Below are the calculated density and mean nearest-neighbour distance of 16 crystals of space group P3m1. All values come from PBEsol calculations in GPAW 26.7.0.

| crystal | density (g/cm³) | mean nearest-neighbour distance (Å) |
|---|---|---|
| RbNaCO3 | 2.96 | 1.753 |
| HfWMoC3 | 12.66 | 2.190 |
| YAl2SiGe | 4.04 | 2.593 |
| Zn5In3 | 7.38 | 2.788 |
| Ni2AgSn2 | 9.26 | 2.574 |
| TiTa | 10.90 | 2.871 |
| ZrHfTiN3 | 9.16 | 2.194 |
| CuAgIrRu | 13.79 | 2.629 |
| Ge15Sn | 5.30 | 2.469 |
| HfSiSnC | 7.62 | 2.127 |
| HfTi2CN2 | 8.43 | 2.154 |
| GaSb2As3 | 5.14 | 2.586 |
| BaSrHgAs2 | 6.38 | 2.986 |
| SiPbAs2 | 5.99 | 2.527 |
| AlGa2P3 | 3.49 | 2.371 |
| Zn3Cd3Te5Se | 5.80 | 2.651 |

In this table, the mean nearest-neighbour distance and the density show no clear relation. With nearly equal mean nearest-neighbour distance, 2.629 Å for CuAgIrRu and 2.651 Å for Zn3Cd3Te5Se, the two crystals still differ clearly in density, 13.79 g/cm³ compared with 5.80 g/cm³. BaSrHgAs2 shows the largest mean nearest-neighbour distance in the table, 2.986 Å, while RbNaCO3 shows the smallest, 1.753 Å.

Some of these crystals exist only on paper, and calculations of this kind do not show which of them can be made.